## Volume per atom and band gap in crystals of space group Cmcm that contain oxygen, calculated values

Below are 14 crystals of space group Cmcm that contain oxygen. For each, the table gives volume per atom and band gap as calculated with PBE in VASP 6.6.1. PBE usually gives band gaps below the measured values.

```
crystal    volume per atom (Å³)  band gap (eV)
CeNO4                    17.019          0.000
Hf3GeO8                  11.964          2.252
CaIrO3                   11.676          0.000
NbCrO4                   12.932          1.008
BaCaTi2O6                12.342          1.900
CuO2                      9.658          0.000
Al2SiO5                   9.492          5.464
MnAsO4                   12.137          0.000
Fe2OF3                   12.083          0.000
FeAgO2                   12.619          0.000
Y2HfO5                   15.673          4.299
Y2ZrO5                   15.855          4.372
RbHO                     18.473          2.878
Na2WO4                   15.894          4.453
```

Sorting by band gap does not put the volume per atom in any clear order.